I ran PET-OMat-S calculations in UPET for 15 crystals of space group P6/mmm that contain tin, and the table gives the resulting mean nearest-neighbour distance and density. Note that the mean atomic mass column comes from the chemical formula, not from the calculations.

| crystal | mean atomic mass (u) | mean nearest-neighbour distance (Å) | density (g/cm³) |
|---|---|---|---|
| LuW6Sn6 | 153 | 2.880 | 12.8 |
| Hf4Sn3 | 153 | 2.887 | 11.4 |
| LaRu3Sn2 | 113 | 2.797 | 9.3 |
| RhSn | 111 | 2.734 | 9.2 |
| RuSn | 110 | 2.732 | 9.1 |
| HfMn6Ge2Sn4 | 87 | 2.621 | 8.9 |
| YRu3Sn2 | 105 | 2.776 | 8.9 |
| LuMn6Ge2Sn4 | 87 | 2.642 | 8.7 |
| FeSn | 87 | 2.673 | 8.0 |
| LaFe3Sn2 | 91 | 2.760 | 7.8 |
| LaCu3Sn2 | 94 | 2.782 | 7.8 |
| MgMn6Sn6 | 82 | 2.753 | 7.7 |
| CuSn | 91 | 2.734 | 7.7 |
| SnSb | 120 | 3.090 | 6.9 |
| Si2Sn | 58 | 2.656 | 4.7 |

HfMn6Ge2Sn4 shows the smallest mean nearest-neighbour distance (2.621 Å), and SnSb the largest (3.090 Å). There is a general tendency for the mean atomic mass to be higher in crystals whose mean nearest-neighbour distance is larger, with some departures. An exception is LaFe3Sn2: its mean nearest-neighbour distance (2.760 Å) is larger than that of RuSn (2.732 Å), yet its mean atomic mass (91 u) is lower than that of RuSn (110 u).